The table below lists the density and volume per atom of 11 crystals that contain sulfur. All values were calculated with HSE06 in the unnamed plane-wave code.

| crystal | structure | density (g/cm³) | volume per atom (Å³) |
|---|---|---|---|
| Li2Al2SeS3 | C2 | 2.451 | 20.58 |
| SrWS4 | I4_1/a | 4.155 | 26.62 |
| GaCuS2 | R-3m | 4.215 | 19.44 |
| CuS | P6_3mc | 4.546 | 17.46 |
| CaCu2SnSe3S | Cm | 4.576 | 25.17 |
| InS | Pnnm | 4.799 | 25.41 |
| Cu2GeSe2S | Cmc2_1 | 5.203 | 20.73 |
| In2AgAuS4 | I-4 | 5.614 | 24.50 |
| ZnCu2PbSe2S2 | Fmm2 | 5.766 | 22.38 |
| HgPbS2 | P-4m2 | 6.396 | 30.63 |
| Hf5S4 | I4/m | 9.609 | 19.60 |

The highest density in the table is found for Hf5S4 (9.609 g/cm³), and the lowest density for Li2Al2SeS3 (2.451 g/cm³). No clear relation between volume per atom and density can be seen in this table.

The density of a crystal is obtained by dividing the mean atomic mass by the volume per atom. If the mass is given in u and the volume in Å³, the result is multiplied by 1.6605 to get g/cm³. Clearly different values of density are obtained for GaCuS2 (4.215 g/cm³) and Hf5S4 (9.609 g/cm³), even though their volume per atom is nearly the same (19.44 Å³ and 19.60 Å³).